Below are 9 crystals of three elements with their effective hole mass and band gap, as calculated using SIESTA 5.4.2 with LDA. Relaxation of the crystal structures had been carried out with r2SCAN+D3(BJ) beforehand. Mean atomic masses were derived from the formulas, not obtained from the calculations.

| crystal | structure | hole mass (mₑ) | band gap (eV) | mean atomic mass (u) |
|---|---|---|---|---|
| HfSn4Se10 | P-3m1 | 0.7 | 0.46 | 96.20 |
| W3MoS8 | P-6m2 | 0.7 | 0.85 | 75.33 |
| Pt2Sn3S10 | C2/m | 1.2 | 1.22 | 71.13 |
| ZnSn3O4 | I4mm | 1.0 | 1.21 | 60.69 |
| ZrHf4Se10 | C2/m | 0.5 | 0.40 | 106.33 |
| W4Se7S | R3m | 0.8 | 1.00 | 110.02 |
| WMo3S8 | Imm2 | 0.7 | 0.85 | 60.68 |
| Hg4Se3S | Cm | 0.7 | 0.97 | 133.92 |
| Hg4Se3S | P-1 | 0.7 | 1.00 | 133.92 |

By and large, effective hole mass increases along with band gap across these crystals.